**Band gap, density and lattice parameter a of crystals of space group P-42m**

For 8 crystals of space group P-42m, the table gives band gap, density and lattice parameter a. The values come from vdW-DF-cx calculations that I run in SIESTA. The mean atomic mass is not a calculated result. It follows from the formula alone.

\begin{tabular}{lrrrr}
\hline
crystal & band gap (eV) & density (g/cm³) & mean atomic mass (u) & a (Å) \\
\hline
Ga4AsPN2 & 0.0 & 5.20 & 51.6 & 5.0908 \\
In4AsPN2 & 0.0 & 5.78 & 74.1 & 5.5409 \\
Al4AsPN2 & 0.0 & 3.23 & 30.2 & 4.9821 \\
Mg3Sb2As2P2 & 0.0 & 3.56 & 58.7 & 6.2607 \\
LiTaCu2Te4 & 0.9 & 6.10 & 103.2 & 5.8699 \\
LiTaCu2Se4 & 1.5 & 5.32 & 78.9 & 5.6212 \\
LiTaCu2S4 & 1.9 & 4.09 & 55.4 & 5.4736 \\
Al2GaInN4 & 2.0 & 5.08 & 36.8 & 4.5890 \\
\hline
\end{tabular}

Mg3Sb2As2P2 has the largest lattice parameter a in the table, 6.2607 Å, and Al2GaInN4 the smallest, 4.5890 Å. On the whole, the mean atomic mass rises with the lattice parameter a: where the lattice parameter a is larger, the mean atomic mass tends to be higher too. Mg3Sb2As2P2 and LiTaCu2Se4 go against this: Mg3Sb2As2P2 has the larger lattice parameter a (6.2607 Å against 5.6212 Å), yet its mean atomic mass is lower, 58.7 u against 78.9 u. The crystals that contain nitrogen (4 of them) have a mean lattice parameter a of 5.0507 Å, the others one of 5.8064 Å.